We calculated the mean nearest-neighbour distance and formation energy of 7 crystals that contain gold with PBE as implemented in VASP 6.6.1, and the values are collected in the table. The mean atomic mass in the table was obtained from the chemical formula and was not a result of the calculations.

| crystal | structure | mean atomic mass (u) | mean nearest-neighbour distance (Å) | formation energy (eV/atom) |
|---|---|---|---|---|
| CuAuSn4Bi4 | C2 | 157.1 | 2.890 | 0.02 |
| AgAu | Fd-3m | 152.4 | 2.933 | -0.04 |
| CuAgAu2Sn2 | Cmcm | 133.8 | 2.758 | -0.09 |
| ZrInNiAu | P4mm | 115.4 | 2.819 | -0.35 |
| GaAuSe2 | I-42m | 106.2 | 2.561 | -0.06 |
| Cu3AuBr4 | I4/mmm | 88.4 | 2.669 | -0.06 |
| YAl8Au4 | I4/mmm | 84.0 | 2.707 | -0.34 |

The mean nearest-neighbour distance tended to be larger where the mean atomic mass was higher, with some exceptions. Compared with YAl8Au4, GaAuSe2 had a higher mean atomic mass (106.2 u against 84.0 u) but a smaller mean nearest-neighbour distance (2.561 Å against 2.707 Å), contrary to the trend. Among these crystals, the mean nearest-neighbour distance reached its maximum of 2.933 Å for AgAu and its minimum of 2.561 Å for GaAuSe2.

These calculations did not establish whether every crystal listed can be synthesised. Some are known only as hypothetical structures.